The table below lists the band gap and density of 13 crystals of three elements, all calculated with RPBE in Quantum ESPRESSO.

<table>
<tr><th>crystal</th><th>structure</th><th>band gap (eV)</th><th>density (g/cm³)</th></tr>
<tr><td>InAlN2</td><td>P3m1</td><td>0.90</td><td>5.244</td></tr>
<tr><td>B2PN</td><td>R3m</td><td>0.46</td><td>3.101</td></tr>
<tr><td>GeSnO4</td><td>I-4m2</td><td>1.01</td><td>5.512</td></tr>
<tr><td>CdPtPb</td><td>half-Heusler</td><td>0.00</td><td>11.281</td></tr>
<tr><td>In2PN</td><td>P-4m2</td><td>0.00</td><td>5.358</td></tr>
<tr><td>Al2SbAs</td><td>P-4m2</td><td>0.74</td><td>3.818</td></tr>
<tr><td>InPtSn</td><td>half-Heusler</td><td>0.00</td><td>10.200</td></tr>
<tr><td>LiAlSe2</td><td>I-42d</td><td>2.98</td><td>3.242</td></tr>
<tr><td>Li2AgSn</td><td>Heusler</td><td>0.00</td><td>5.478</td></tr>
<tr><td>ScAlN2</td><td>P3m1</td><td>3.16</td><td>3.251</td></tr>
<tr><td>WGeO4</td><td>I-4m2</td><td>0.00</td><td>6.013</td></tr>
<tr><td>SiGeSn</td><td>Pmma</td><td>0.00</td><td>4.463</td></tr>
<tr><td>ScAlN2</td><td>P-4m2</td><td>2.24</td><td>3.265</td></tr>
</table>

Of the crystals in the table, CdPtPb has the highest density, at 11.281 g/cm³, and B2PN has the lowest, at 3.101 g/cm³. There is a tendency here: the larger the band gap, the lower the density. It does not hold for every pair. Compared with SiGeSn, GeSnO4 has the larger band gap (1.01 eV against 0.00 eV), yet its density of 5.512 g/cm³ is higher than the 4.463 g/cm³ of SiGeSn. The 5 crystals that contain aluminium have a mean density of 3.764 g/cm³, while the rest have a mean of 6.426 g/cm³. Keep in mind that volumes from RPBE tend to be a little larger than measured, which makes the densities slightly too low.